This memo covers 10 point defects in crystals that contain tellurium. Their change in volume per atom, distance to the site's neighbours and density of states near the Fermi level were calculated with the unnamed code using r2SCAN+D3(BJ)-ATM, and the results are tabulated below.

| crystal | crystal structure | defect | change in volume (%) | mean distance to neighbours (Å) | DOS within 0.4 eV of the Fermi level (states/eV per atom) |
|---|---|---|---|---|---|
| Hf3Te2S4 | P3m1 | Zr-doped, cell of 36 atoms | 0.1 | 2.588 | 0.198 |
| Pt3Te4 | R-3m | Se-doped, cell of 28 atoms | -0.8 | 2.585 | 0.312 |
| ZrHfTe2Se2 | P3m1 | 12.5% Bi | -0.3 | 3.069 | 0.219 |
| TiTe2 | CdI2 type | Bi-doped, cell of 27 atoms | 4.2 | 3.008 | 0.418 |
| HfTe2 | CdI2 type | Bi-doped, −2% biaxial strain in the (0001) plane, cell of 27 atoms | 0.0 | 2.977 | 0.282 |
| PtTeS | P-3m1 | Cl-doped, cell of 24 atoms | 3.2 | 2.641 | 0.291 |
| Hf2TeSe2S | P3m1 | 25% I | 1.9 | 2.928 | 0.244 |
| Y4TeSe2 | R-3m | 25% P | -0.4 | 2.779 | 0.580 |
| Hf5Te4 | I4/m | P-doped, cell of 27 atoms | -1.1 | 2.679 | 0.569 |
| Pt5Te2Se8 | P-3m1 | S-doped, cell of 45 atoms | -0.2 | 2.462 | 0.260 |

The distance to the site's neighbours shows no clear dependence on the change in volume per atom in these results. For the 3 entries that contain platinum, the mean distance to the site's neighbours is 2.563 Å. The remaining entries have a mean of 2.861 Å. For distance to the site's neighbours, the extremes are ZrHfTe2Se2 with 12.5% Bi at 3.069 Å and S-doped Pt5Te2Se8 at 2.462 Å, the former being the largest and the latter the smallest in the table.